The table lists the lattice parameter a and elastic constant C11 of 7 crystals with the cubic perovskite structure that contain fluorine, calculated with LDA in SIESTA.

| crystal | a (Å) | C11 (GPa) |
|---|---|---|
| MgAgF3 | 3.8354 | 210.24 |
| KMgF3 | 3.9138 | 179.34 |
| KZnF3 | 3.9819 | 178.10 |
| KCoF3 | 3.9583 | 164.57 |
| RbMgF3 | 3.9814 | 162.56 |
| ZnTlF3 | 4.0456 | 153.33 |
| RbAgF3 | 4.2709 | 143.60 |

- The lattice parameter a ranges from 3.8354 Å for MgAgF3 up to 4.2709 Å for RbAgF3.
- The elastic constant C11 and the lattice parameter a mostly move in opposite directions across the table.
- One exception is KZnF3 compared with KCoF3. Its elastic constant C11 is higher (178.10 GPa against 164.57 GPa), while its lattice parameter a is larger (3.9819 Å against 3.9583 Å).